## Distance to the site's neighbours and change in volume per atom of point defects in crystals that contain fluorine

The distance to the site's neighbours and change in volume per atom of 15 point defects in crystals that contain fluorine are collected here. Each value is the result of a calculation with SevenNet-l3i5 in SevenNet.

| crystal | crystal structure | defect | mean distance to neighbours (Å) | change in volume (%) |
|---|---|---|---|---|
| Sc2H3F3 | R32 | O-doped, cell of 32 atoms | 1.861 | −17.53 |
| KLaF4 | Pmn2_1 | Ca-doped, cell of 24 atoms | 2.278 | −3.83 |
| Sr2Ti2Sb2OF2 | I4/mmm | S-doped, cell of 36 atoms | 2.665 | −1.60 |
| LuSF | R-3m | 12.5% Zr | 2.618 | −1.02 |
| MgF2 | rutile | H-doped, cell of 24 atoms | 1.995 | −0.09 |
| PbClF | Pmmn | O-doped, −2% biaxial strain in the (100) plane, cell of 24 atoms | 2.383 | 0.03 |
| CrF3 | R-3c | O-doped, cell of 32 atoms | 1.853 | 0.18 |
| CsKAs2F12 | P-1 | 25% Si | 1.722 | 0.63 |
| BeF2 | P6_222 | Cu-doped, cell of 27 atoms | 1.911 | 0.64 |
| KNb4O5F | P4/mmm | 10% B | 2.152 | 1.20 |
| Cs3TeF | Pm-3m | As-doped, cell of 35 atoms | 4.238 | 1.24 |
| RbF | rock salt | Cs-doped, cell of 32 atoms | 2.964 | 1.35 |
| NaF | rock salt | O-doped, cell of 32 atoms | 2.412 | 1.61 |
| CaSnF6 | R-3 | In-doped, cell of 32 atoms | 2.108 | 2.44 |
| AlF3 | Cmcm | Sn-doped, cell of 24 atoms | 2.131 | 6.42 |

No clear trend links the changes in volume per atom to the distances to the site's neighbours in these data. Compare O-doped Sc2H3F3 and O-doped CrF3. Their distances to the site's neighbours nearly match at 1.861 Å and 1.853 Å, while their changes in volume per atom are −17.53 % and 0.18 %. The distance to the site's neighbours ranges from 1.722 Å for CsKAs2F12 with 25% Si to 4.238 Å for As-doped Cs3TeF.